## Crystals of four elements and their calculated mean nearest-neighbour distance and density

Table 1 gives calculated values of mean nearest-neighbour distance and density for 14 crystals of four elements. The calculations used rev-vdW-DF2 and were run in CP2K. The column of mean atomic masses is derived from the formulas, not from the calculations.

```json
[
  {"crystal": "Hf4TeSe6S (P3m1)", "mean atomic mass (u)": 112, "mean nearest-neighbour distance (Å)": 2.676, "density (g/cm³)": 7.32},
  {"crystal": "TaW3Se6S2 (P3m1)", "mean atomic mass (u)": 106, "mean nearest-neighbour distance (Å)": 2.522, "density (g/cm³)": 8.58},
  {"crystal": "PtWSe2S2 (C2/m)", "mean atomic mass (u)": 100, "mean nearest-neighbour distance (Å)": 2.457, "density (g/cm³)": 7.97},
  {"crystal": "ScTaSb2Cl2 (P2/m)", "mean atomic mass (u)": 90, "mean nearest-neighbour distance (Å)": 2.644, "density (g/cm³)": 6.14},
  {"crystal": "BaCdAsF (P4/nmm)", "mean atomic mass (u)": 86, "mean nearest-neighbour distance (Å)": 2.752, "density (g/cm³)": 5.96},
  {"crystal": "NbWTeS3 (P3m1)", "mean atomic mass (u)": 83, "mean nearest-neighbour distance (Å)": 2.514, "density (g/cm³)": 6.74},
  {"crystal": "NbWSe2S2 (Pm)", "mean atomic mass (u)": 83, "mean nearest-neighbour distance (Å)": 2.472, "density (g/cm³)": 6.85},
  {"crystal": "MoSn2Se3S3 (P3m1)", "mean atomic mass (u)": 74, "mean nearest-neighbour distance (Å)": 2.622, "density (g/cm³)": 5.34},
  {"crystal": "Ti2Sn2Se3S5 (Pm)", "mean atomic mass (u)": 61, "mean nearest-neighbour distance (Å)": 2.514, "density (g/cm³)": 4.47},
  {"crystal": "Al2Ga2As3P (P-4m2)", "mean atomic mass (u)": 56, "mean nearest-neighbour distance (Å)": 2.450, "density (g/cm³)": 4.08},
  {"crystal": "Si3Ge2Sn3C4 (P3m1)", "mean atomic mass (u)": 53, "mean nearest-neighbour distance (Å)": 2.125, "density (g/cm³)": 5.11},
  {"crystal": "ZrNbCN (R3m)", "mean atomic mass (u)": 53, "mean nearest-neighbour distance (Å)": 2.245, "density (g/cm³)": 7.48},
  {"crystal": "In2B2PN3 (Cm)", "mean atomic mass (u)": 41, "mean nearest-neighbour distance (Å)": 1.752, "density (g/cm³)": 5.40},
  {"crystal": "Al2B2AsN3 (P3m1)", "mean atomic mass (u)": 24, "mean nearest-neighbour distance (Å)": 1.767, "density (g/cm³)": 3.78}
]
```

Across the table, the mean nearest-neighbour distance is largest for BaCdAsF and smallest for In2B2PN3. The two values are 2.752 Å and 1.752 Å. Where the mean atomic mass is higher, the mean nearest-neighbour distance is usually larger as well. PtWSe2S2 runs against this tendency when compared with MoSn2Se3S3. Its mean atomic mass is higher, with 100 u as opposed to 74 u. Its mean nearest-neighbour distance, however, is smaller, with 2.457 Å as opposed to 2.622 Å.